Computed net spin moment per atom and density of states near the Fermi level of films that contain aluminium

We compute the net spin moment per atom and density of states near the Fermi level of 7 films that contain aluminium with r2SCAN, using VASP, and collect the results in the table. The crystal structures stem from an earlier PBEsol relaxation.

| crystal | crystal structure | film | net moment per atom (μB) | DOS within 0.2 eV of the Fermi level (states/eV per atom) |
|---|---|---|---|---|
| AlCoCu(110) | half-Heusler | 3.9 Å | 0.5 | 0.58 |
| Al2CoRu(110) | P4/mmm | 6.2 Å | 0.2 | 0.69 |
| MnAlGe(100) | P4/nmm | 5.8 Å | 1.0 | 0.48 |
| AlNi3(111) | Cu3Au type | 6.1 Å | 0.3 | 0.73 |
| AlCo2Cu2(110) | Imm2 | 6.2 Å | 0.7 | 0.56 |
| AlCo(10-10) | R-3m | 4.6 Å | 0.5 | 0.41 |
| AlFe2B2(100) | Cmmm | 5.8 Å | 0.7 | 0.54 |

A larger net spin moment per atom tends to go with a lower density of states near the Fermi level in this set. AlCo2Cu2(110) and AlCo(10-10) run against this tendency: AlCo2Cu2(110) has the larger net spin moment per atom of the two (0.7 μB against 0.5 μB), yet its density of states near the Fermi level, 0.56 states/eV per atom, is higher than that of AlCo(10-10), 0.41 states/eV per atom. At 1.0 μB, the net spin moment per atom of MnAlGe(100) exceeds that of every other crystal here, and at 0.2 μB, the net spin moment per atom of Al2CoRu(110) falls below all the rest.